Summary: Young's modulus, bulk modulus and formation energy of crystals of space group Cm

For 13 crystals of space group Cm I computed the Young's modulus, bulk modulus and formation energy with PET-MAD-S 1.6 in UPET. The table gives the results.

```
crystal        Young's modulus (GPa)  bulk modulus (GPa)  formation energy (eV/atom)
Zr3HfTiN5                      332.9                 213                     -1.9461
HfTiTaVSi8                     227.8                 139                     -0.4160
ZrHf5Al2N2                     223.1                 131                     -1.0517
AlInBP3                        140.9                  92                     -0.3228
Ir3Te2Se4                      127.3                  95                     -0.3806
AlGa4InAs2P4                   106.8                  71                     -0.4904
AlGa3In2Sb6                     65.3                  46                     -0.2141
Ga3In3Sb5As                     63.1                  46                     -0.2452
Zn3CdTeSeS2                     63.1                  58                     -0.7799
In5Sb2As3                       59.9                  50                     -0.3071
Ge7SnPb4                        54.9                  48                      0.2055
Mg3ZnCd2Se3S3                   53.7                  55                     -1.1853
Li3Cd3Ag6Sn4                    53.4                  56                     -0.1060
```

Crystals with a higher bulk modulus mostly have a lower formation energy. An exception to this tendency: Ir3Te2Se4 has a bulk modulus of 95 GPa, above the 55 GPa of Mg3ZnCd2Se3S3, but its formation energy (-0.3806 eV/atom) is higher than that of Mg3ZnCd2Se3S3 (-1.1853 eV/atom). The formation energy ranges from -1.9461 eV/atom for Zr3HfTiN5 to 0.2055 eV/atom for Ge7SnPb4.